The calculations used PBE0@PBE as implemented in GPAW. They were carried out for 10 crystals of space group Pmn2_1 that contain oxygen. The table gives the resulting minimum direct gaps. Each crystal structure was first relaxed with PBEsol. The present values were calculated afterwards. Unlike the other columns, the mean atomic mass is fixed by the formula.

| crystal | minimum direct gap (eV) | mean atomic mass (u) |
|---|---|---|
| RbNaLi2O2 | 3.8 | 26 |
| SiGeO4 | 5.6 | 27 |
| CdSO4 | 6.3 | 35 |
| GeSnO4 | 3.5 | 43 |
| CdSeO4 | 4.8 | 43 |
| HfMoO5 | 3.2 | 51 |
| CdTeO4 | 3.6 | 51 |
| WSnO5 | 3.6 | 55 |
| YTaO4 | 7.0 | 56 |
| TaSbO4 | 4.0 | 61 |

The minimum direct gap ranges from 3.2 eV for HfMoO5 to 7.0 eV for YTaO4. The minimum direct gaps and the mean atomic masses of these crystals appear unrelated. The minimum direct gap decreases at every step of the series CdSO4 6.3 eV, CdSeO4 4.8 eV, CdTeO4 3.6 eV. Only one element is replaced, each time by the next one down its group.